Calculated minimum direct gap, ionisation energy, surface energy and electron affinity for films with (11-20) faces that contain phosphorus

The table contains 12 films with (11-20) faces that contain phosphorus together with their minimum direct gap, ionisation energy, surface energy and electron affinity, which were calculated with PBEsol in Quantum ESPRESSO.

```
crystal	crystal structure	film	minimum direct gap (eV)	ionisation energy (eV)	surface energy (J/m²)	electron affinity (eV)
AlGa3AsP3(11-20)	R3m	5.8 Å	0.433	5.38	0.902	5.09
MgZn2P2(11-20)	P-3m1	5.9 Å	0.617	4.92	0.939	4.35
Al2Ga2InP5(11-20)	R3m	7.8 Å	1.559	5.52	0.831	4.27
Cd2PI(11-20)	P3m1	10.9 Å	0.968	5.00	0.256	4.04
Al4GaSb2P3(11-20)	R3m	4.1 Å	1.792	5.51	0.557	3.85
Al2GaInP4(11-20)	P3m1	3.9 Å	2.116	5.85	0.667	3.84
Al2InP3(11-20)	P3m1	4.0 Å	2.168	5.85	0.702	3.80
ZnGaPS(11-20)	R3m	7.6 Å	2.236	5.72	0.695	3.79
Ga2InP3(11-20)	P3m1	3.9 Å	1.961	5.55	0.610	3.76
In3Sb2P(11-20)	P3m1	4.5 Å	1.491	5.01	0.379	3.72
SrIn2P2(11-20)	P6_3/mmc	4.1 Å	0.596	3.68	0.660	3.08
Li3AgPCl(11-20)	R3m	10.6 Å	1.597	4.44	0.372	2.94
```

Averaged over the 6 crystals that contain gallium, the ionisation energy was 5.59 eV. For the other crystals it was 4.82 eV. Crystals with a higher ionisation energy tended to have a larger minimum direct gap as well. This did not hold for AlGa3AsP3(11-20) and Li3AgPCl(11-20). The ionisation energy of AlGa3AsP3(11-20) was higher, 5.38 eV against 4.44 eV, yet its minimum direct gap was smaller, 0.433 eV against 1.597 eV.